Computed outward shift of the neighbours and maximum shift of a host atom across a set of point defects in crystals that contain oxygen

All values of outward shift of the neighbours and maximum shift of a host atom in this table come from MACE-MPA-0 calculations performed with MACE on 14 point defects in crystals that contain oxygen.

<table>
<tr><th>crystal</th><th>crystal structure</th><th>defect</th><th>mean outward shift of neighbours (Å)</th><th>max. shift of a host atom (Å)</th></tr>
<tr><td>Mg3Zn2O5</td><td>R-3m</td><td>Mg-on-Zn antisite, cell of 40 atoms</td><td>-0.03</td><td>0.032</td></tr>
<tr><td>Mg2TiGeO6</td><td>R3</td><td>Ge-on-Mg antisite (site 2 of 2), cell of 40 atoms</td><td>-0.11</td><td>0.132</td></tr>
<tr><td>ZrHfO4</td><td>Pc</td><td>O vacancy (site 2 of 4), cell of 23 atoms</td><td>0.09</td><td>0.140</td></tr>
<tr><td>TiAlO3</td><td>R3c</td><td>Ti-on-Al antisite, cell of 40 atoms</td><td>0.13</td><td>0.145</td></tr>
<tr><td>Sr2MnO4</td><td>I4/mmm</td><td>Sr vacancy, cell of 27 atoms</td><td>0.13</td><td>0.196</td></tr>
<tr><td>CuScO2</td><td>R-3m</td><td>O vacancy, cell of 27 atoms</td><td>-0.20</td><td>0.200</td></tr>
<tr><td>Cd2Sn3O8</td><td>C2/m</td><td>Cd vacancy, cell of 25 atoms</td><td>0.11</td><td>0.202</td></tr>
<tr><td>BaSrTi2O6</td><td>P4mm</td><td>Ti vacancy (5-fold site), cell of 29 atoms</td><td>0.11</td><td>0.213</td></tr>
<tr><td>Tl2O3</td><td>R-3c</td><td>Tl vacancy, cell of 29 atoms</td><td>0.20</td><td>0.322</td></tr>
<tr><td>ZrHf3O8</td><td>P-4m2</td><td>Hf vacancy (site 2 of 2), cell of 47 atoms</td><td>0.35</td><td>0.362</td></tr>
<tr><td>SiGe2SnO8</td><td>C2/m</td><td>O vacancy (next to 2 Ge and 1 Si), cell of 35 atoms</td><td>0.17</td><td>0.393</td></tr>
<tr><td>ZnCdO2</td><td>P3m1</td><td>Zn vacancy (site 3 of 3), cell of 35 atoms</td><td>0.41</td><td>0.416</td></tr>
<tr><td>WMoO6</td><td>P4/nmm</td><td>O vacancy (next to 1 Mo), cell of 31 atoms</td><td>0.48</td><td>0.481</td></tr>
<tr><td>MgO</td><td>wurtzite</td><td>Mg vacancy, cell of 35 atoms</td><td>0.25</td><td>0.490</td></tr>
</table>

In most cases, a larger maximum shift of a host atom goes together with a larger outward shift of the neighbours. Compared with the O vacancy in ZrHfO4, the O vacancy in CuScO2 has a larger maximum shift of a host atom (0.200 Å vs. 0.140 Å) and still a smaller outward shift of the neighbours (-0.20 Å vs. 0.09 Å), contrary to the trend. With 0.48 Å, the O vacancy in WMoO6 shows the largest outward shift of the neighbours in the table, while the smallest outward shift of the neighbours, -0.20 Å, belongs to the O vacancy in CuScO2. Close agreement in maximum shift of a host atom between the O vacancy in CuScO2 (0.200 Å) and the Cd vacancy in Cd2Sn3O8 (0.202 Å) is not matched by their outward shift of the neighbours, which is -0.20 Å and 0.11 Å.